Fermi velocity, density of states near the Fermi level and bulk modulus of crystals with the rock-salt structure

The table lists the Fermi velocity, density of states near the Fermi level and bulk modulus of 7 crystals with the rock-salt structure, calculated with RPBE in GPAW.

| crystal | mean Fermi velocity (×10⁵ m/s) | DOS within 0.2 eV of the Fermi level (states/eV per atom) | bulk modulus (GPa) |
|---|---|---|---|
| TaC | 9.37 | 0.326 | 315.75 |
| GaAs | 9.02 | 0.595 | 67.20 |
| AlSb | 8.62 | 0.583 | 58.16 |
| InAs | 7.81 | 0.621 | 56.54 |
| AlAs | 7.30 | 0.426 | 78.28 |
| AlP | 6.30 | 0.343 | 98.75 |
| SiC | 5.30 | 0.164 | 240.71 |

The bulk modulus and the density of states near the Fermi level broadly move in opposite directions: where the bulk modulus is higher, the density of states near the Fermi level is mostly lower. One counterexample is TaC, whose bulk modulus of 315.75 GPa is higher than that of SiC (240.71 GPa), although its density of states near the Fermi level, 0.326 states/eV per atom, is higher than the 0.164 states/eV per atom of SiC. Among these crystals, the bulk modulus is highest for TaC and lowest for InAs, at 315.75 GPa and 56.54 GPa respectively.